I calculated the maximum shift of a host atom, defect formation energy and outward shift of the neighbours of 10 point defects in crystals that contain germanium with MACE-MPA-0, using MACE 0.3.16, and the table lists the results.

| crystal | crystal structure | defect | max. shift of a host atom (Å) | defect formation energy (eV) | mean outward shift of neighbours (Å) |
|---|---|---|---|---|---|
| GeSn3O8 | Cmmm | Sn vacancy (site 1 of 2), cell of 47 atoms | 0.137 | 10.7 | 0.07 |
| Ca3GeO | Imma | O vacancy, cell of 29 atoms | 0.087 | 7.2 | 0.05 |
| YNi2Ge2 | I4/mmm | Y vacancy, cell of 24 atoms | 0.060 | 3.9 | 0.00 |
| Si3GeO8 | C2 | Ge-on-Si antisite (site 1 of 2), cell of 24 atoms | 0.200 | 3.6 | 0.13 |
| Ge6SnC | P3m1 | Sn vacancy, cell of 31 atoms | 0.345 | 3.4 | 0.34 |
| Ti3Co3SiGe2 | P-6 | Ge vacancy (next to 3 Co and 6 Ti), cell of 26 atoms | 0.284 | 3.1 | -0.13 |
| Si3Ge3N8 | R-3m | N vacancy (next to 2 Ge and 2 Si), cell of 27 atoms | 0.192 | 3.0 | -0.01 |
| SiGe4 | R-3m | Ge vacancy (site 2 of 4), cell of 29 atoms | 0.442 | 1.9 | -0.34 |
| SiGe3 | C2/m | Ge vacancy (site 2 of 6), cell of 31 atoms | 0.343 | 1.8 | -0.31 |
| Si4GeSn3 | P2 | Si vacancy (site 2 of 3), cell of 31 atoms | 0.733 | 1.0 | -0.33 |

I see a general tendency for the outward shift of the neighbours to be larger in crystals whose defect formation energy is higher. The O vacancy in Ca3GeO has a higher defect formation energy than the Sn vacancy in Ge6SnC (7.2 eV against 3.4 eV), yet its outward shift of the neighbours is smaller: 0.05 Å against 0.34 Å. Among the crystals that contain silicon, 6 in all, the outward shift of the neighbours averages -0.17 Å. The remaining crystals average 0.12 Å.